## Work function and maximum atomic spin moment in a set of films with (11-20) faces

Calculations with LDA in Quantum ESPRESSO 7.5 provide the work function and maximum atomic spin moment of 9 films with (11-20) faces, which are given in the table below.

| crystal | crystal structure | film | work function (eV) | max. spin moment of an atom (μB) |
|---|---|---|---|---|
| MnBi(11-20) | NiAs type | 4.1 Å | 4.42 | 3.092 |
| TiClF(11-20) | P6_3/mmc | 6.1 Å | 4.17 | 0.499 |
| MnTe(11-20) | NiAs type | 4.0 Å | 4.37 | 2.540 |
| CoIr(11-20) | R-3m | 5.2 Å | 5.19 | 1.635 |
| NiPd(11-20) | R-3m | 5.3 Å | 5.12 | 0.936 |
| Co2Pd(11-20) | CdI2 type | 3.8 Å | 4.95 | 1.926 |
| NiPt(11-20) | R-3m | 8.0 Å | 5.39 | 0.889 |
| CdNiO2(11-20) | P3m1 | 8.1 Å | 4.87 | 1.416 |
| MnSiSb2(11-20) | P3m1 | 4.0 Å | 5.00 | 3.406 |

Knowing the work function of a crystal in this table does not allow a reliable estimate of its maximum atomic spin moment. The work function ranges from 4.17 eV for TiClF(11-20) to 5.39 eV for NiPt(11-20).